The table below lists the c-axis Drude plasma energy and lattice parameter a of 11 crystals of space group I4mm. I calculate all values with r2SCAN in VASP 6.6.1.

| crystal | c-axis Drude plasma energy (eV) | a (Å) |
|---|---|---|
| HfTiSnN3 | 2.205 | 3.150 |
| Ti2MoCN2 | 2.350 | 3.029 |
| WSiC | 4.911 | 2.960 |
| Zr2NbCN2 | 3.586 | 3.229 |
| HfTaNbN3 | 1.405 | 3.133 |
| WSiGe | 2.796 | 3.265 |
| ZrHfTiN3 | 3.972 | 3.157 |
| HfWSi | 3.661 | 3.332 |
| NbMo2CN2 | 2.065 | 3.027 |
| HfTiNbN3 | 1.863 | 3.106 |
| Ti2VCN2 | 3.140 | 2.983 |

- Here the c-axis Drude plasma energy and the lattice parameter a seem unrelated, at least in any way the table makes clear.
- HfTaNbN3 has the lowest c-axis Drude plasma energy, 1.405 eV, and WSiC the highest, 4.911 eV.
- Of the crystals in the table, 3 contain silicon. Their mean c-axis Drude plasma energy is 3.789 eV, against 2.573 eV for the others.